Using LDA in GPAW 26.7.0, we computed the effective electron mass, lattice parameter a and effective hole mass of 6 crystals of space group R3 that contain oxygen. The table summarizes these results.

| crystal | electron mass (mₑ) | a (Å) | hole mass (mₑ) |
|---|---|---|---|
| MgSi2GeO6 | 1.157 | 4.6825 | 1.17 |
| MgZnSi2O6 | 0.400 | 4.7208 | 2.10 |
| MgZnGe2O6 | 0.294 | 4.9262 | 2.07 |
| Al2GaInO6 | 0.302 | 5.0052 | 1.76 |
| Zn2GeSnO6 | 0.221 | 5.1015 | 2.23 |
| MgZnSn2O6 | 0.256 | 5.2251 | 1.94 |

- We observe an inverse trend between the lattice parameter a and the effective electron mass. Exceptions may occur.
- Al2GaInO6 and MgZnGe2O6 run against this trend. Al2GaInO6 has the larger lattice parameter a (5.0052 Å against 4.9262 Å). Yet its effective electron mass is larger (0.302 mₑ against 0.294 mₑ).
- At 5.2251 Å, MgZnSn2O6 shows the largest lattice parameter a of the set. MgSi2GeO6 shows the smallest, with 4.6825 Å.